# Calculated ionisation energy, surface energy and band gap for films that contain zinc

For 10 films that contain zinc, the ionisation energy, surface energy and band gap were calculated with r2SCAN using the unnamed code, and the results are collected in the table below.

<table>
<tr><th>crystal</th><th>crystal structure</th><th>film</th><th>ionisation energy (eV)</th><th>surface energy (J/m²)</th><th>band gap (eV)</th></tr>
<tr><td>MgZnTe2(110)</td><td>I-42d</td><td>15.5 Å</td><td>5.8</td><td>0.347</td><td>2.6</td></tr>
<tr><td>Zn4SeS3(11-20)</td><td>P3m1</td><td>7.7 Å</td><td>6.3</td><td>0.439</td><td>3.1</td></tr>
<tr><td>HgZnTe2(110)</td><td>I-42d</td><td>8.9 Å</td><td>5.3</td><td>0.222</td><td>1.5</td></tr>
<tr><td>ZnTe(11-20)</td><td>P6_422</td><td>11.4 Å</td><td>5.0</td><td>0.388</td><td>0.8</td></tr>
<tr><td>ZnInAsSe(11-20)</td><td>R3m</td><td>12.5 Å</td><td>5.5</td><td>0.454</td><td>1.4</td></tr>
<tr><td>Mg4ZnO5(010)</td><td>Immm</td><td>4.2 Å</td><td>5.2</td><td>1.036</td><td>3.2</td></tr>
<tr><td>ZnCdTe2(010)</td><td>Cm</td><td>4.4 Å</td><td>5.6</td><td>0.233</td><td>2.6</td></tr>
<tr><td>ScZnGaO4(11-20)</td><td>R3m</td><td>6.5 Å</td><td>6.4</td><td>1.228</td><td>3.3</td></tr>
<tr><td>Mg2ZnCd2S5(100)</td><td>Imm2</td><td>6.0 Å</td><td>6.1</td><td>0.591</td><td>2.5</td></tr>
<tr><td>ZnSb(001)</td><td>Pbca</td><td>12.1 Å</td><td>4.7</td><td>0.362</td><td>0.5</td></tr>
</table>

The band gap ranges from 0.5 eV for ZnSb(001) up to 3.3 eV for ScZnGaO4(11-20). On balance, a higher ionisation energy goes with a larger band gap in this set. An exception is Mg2ZnCd2S5(100) compared with Mg4ZnO5(010): although the ionisation energy of Mg2ZnCd2S5(100) is higher (6.1 eV against 5.2 eV), its band gap is smaller (2.5 eV against 3.2 eV). A mean band gap of 2.8 eV is found for the 3 crystals that contain magnesium, and one of 1.9 eV for those that do not.